The table lists substitution energy, distance to the site's neighbours and gap between filled and empty levels for 10 tellurium-doped crystals, calculated with PBEsol in the unnamed code.

```
crystal,crystal structure,defect,substitution energy (eV),mean distance to neighbours (Å),gap between filled and empty levels (eV)
ScInS2,P6_3/mmc,"Te-doped, cell of 32 atoms",1.2,2.89,0.52
SbS2,–,"Te-doped, sheet, cell of 30 atoms",0.6,2.76,1.13
Cd3SeS2,Cm,"Te-doped, cell of 36 atoms",0.6,2.76,0.72
ZnGeSb2,I-42d,"Te-doped, cell of 32 atoms",0.1,2.72,0.00
Ag2HgSiSe2S2,C2,"Te-doped, cell of 32 atoms",0.4,2.52,0.18
AlN,zinc blende,"Te-doped, cell of 54 atoms",8.5,2.19,0.00
SiC,P3m1,"Te-doped, cell of 40 atoms",6.8,2.13,0.00
Ge3N4,P6_3/m,"Te-doped, cell of 28 atoms",4.6,2.10,1.02
Si3N4,P31c,"Te-doped, cell of 28 atoms",7.7,2.06,2.12
KClO3,P2_1/m,"Te-doped, cell of 40 atoms",-0.9,1.84,0.57
```

The largest value of substitution energy is found for Te-doped AlN, the smallest for Te-doped KClO3. The two values are 8.5 eV and −0.9 eV. From these data, no systematic connection between substitution energy and distance to the site's neighbours can be stated. Of the crystals in the table, 3 contain nitrogen. Their mean substitution energy is 6.9 eV, compared with 1.3 eV for the others.

The defects carry no charge, and the pure elements serve as the reservoirs for exchanged atoms.